### Minimum direct gaps across crystals that contain hydrogen

Below you'll find 6 crystals that contain hydrogen with their minimum direct gaps. These are calculated values. The method was HSE06@PBE, run in GPAW. The structures were not relaxed with the method used here. That step was done with r2SCAN. The mean atomic mass column comes straight from the formula, not from any calculation.

| crystal | structure | minimum direct gap (eV) | mean atomic mass (u) |
|---|---|---|---|
| SrGaGeH | P3m1 | 1.159 | 58 |
| HgSnH2O4 | Pmc2_1 | 1.718 | 48 |
| BaH2 | fluorite | 3.094 | 46 |
| HfTeH2O6 | R-3 | 4.863 | 40 |
| MgB2H8 | P4_2nm | 6.627 | 5 |
| AlHO2 | Pa-3 | 7.409 | 15 |

Crystals with a larger minimum direct gap mostly have a lower mean atomic mass. It is a tendency, not a strict rule. AlHO2 and MgB2H8 go against this. AlHO2 has the larger minimum direct gap, 7.409 eV against 6.627 eV. Yet its mean atomic mass is higher, 15 u against 5 u. AlHO2 comes out with the largest minimum direct gap, 7.409 eV. At the other end is SrGaGeH, with 1.159 eV.